We calculated volume per atom, minimum direct gap and density for 12 crystals that contain hydrogen. The method was PBE+D3(BJ), and the program was VASP 6.6.1. Some of these crystals exist only on paper. Calculations like these cannot show which of them can be made.

| crystal | volume per atom (Å³) | minimum direct gap (eV) | density (g/cm³) |
|---|---|---|---|
| ScH4NF4 (I4/mcm) | 10.23 | 6.048 | 2.26 |
| NaH4C3N3O4 (P-1) | 9.87 | 4.604 | 1.90 |
| Mg3H4O5 (P-3m1) | 8.19 | 4.092 | 2.65 |
| HC (P-3m1) | 6.33 | 3.752 | 1.71 |
| NaHS (P2_1/m) | 16.25 | 3.397 | 1.91 |
| NaHS (P4/nmm) | 17.77 | 3.317 | 1.75 |
| RbHO (P2_1/m) | 16.93 | 3.291 | 3.35 |
| K2SrH2Br2 (P4/mmm) | 31.39 | 2.947 | 2.48 |
| Mg3H4Se5 (P-3m1) | 18.02 | 2.488 | 3.62 |
| CdH2O2 (Cm) | 10.10 | 1.778 | 4.81 |
| CaMgHN (I4_1md) | 12.99 | 1.682 | 2.54 |
| AgSbH4O4 (P2/m) | 10.84 | 1.169 | 4.56 |

Where the density is higher, the minimum direct gap is usually smaller. The tendency does not hold for ScH4NF4 and HC. ScH4NF4 has a higher density (2.26 g/cm³ vs. 1.71 g/cm³). Its minimum direct gap is nonetheless larger (6.048 eV vs. 3.752 eV).